**Crystals of space group Immm that contain iridium compared by Debye temperature, Poisson's ratio and longitudinal speed of sound**

This memo covers 9 crystals of space group Immm that contain iridium. Their Debye temperature, Poisson's ratio and longitudinal speed of sound come from PET-OMat-S calculations run in UPET and are given in the table that follows.

| crystal | elastic Debye temperature (K) | Poisson's ratio | longitudinal speed of sound (km/s) |
|---|---|---|---|
| TiIr2WO8 | 474.5 | 0.3275 | 6.3 |
| Ir3WO8 | 437.8 | 0.3351 | 5.9 |
| Co2Ir | 427.5 | 0.0457 | 4.4 |
| Co2IrSi6 | 408.5 | 0.3615 | 6.3 |
| Co3Ir2 | 405.4 | 0.2484 | 4.9 |
| AlCo2Ir | 391.4 | 0.3092 | 5.2 |
| Ni4IrSi10 | 376.4 | 0.3807 | 6.1 |
| TbIrSi2 | 344.3 | 0.2856 | 5.0 |
| CoIr2Si6 | 321.8 | 0.3803 | 5.3 |

The highest Poisson's ratio in the table belongs to Ni4IrSi10, and the lowest Poisson's ratio belongs to Co2Ir. Sorting by longitudinal speed of sound and by Poisson's ratio gives broadly similar orders, since crystals with a higher longitudinal speed of sound tend to have a higher Poisson's ratio. A counterexample: TiIr2WO8 (longitudinal speed of sound 6.3 km/s, Poisson's ratio 0.3275) and CoIr2Si6 (longitudinal speed of sound 5.3 km/s, Poisson's ratio 0.3803). The longitudinal speed of sound of TiIr2WO8 is higher, yet its Poisson's ratio is lower. For the 4 crystals that contain silicon, the mean Poisson's ratio comes to 0.3520. For all others it comes to 0.2532.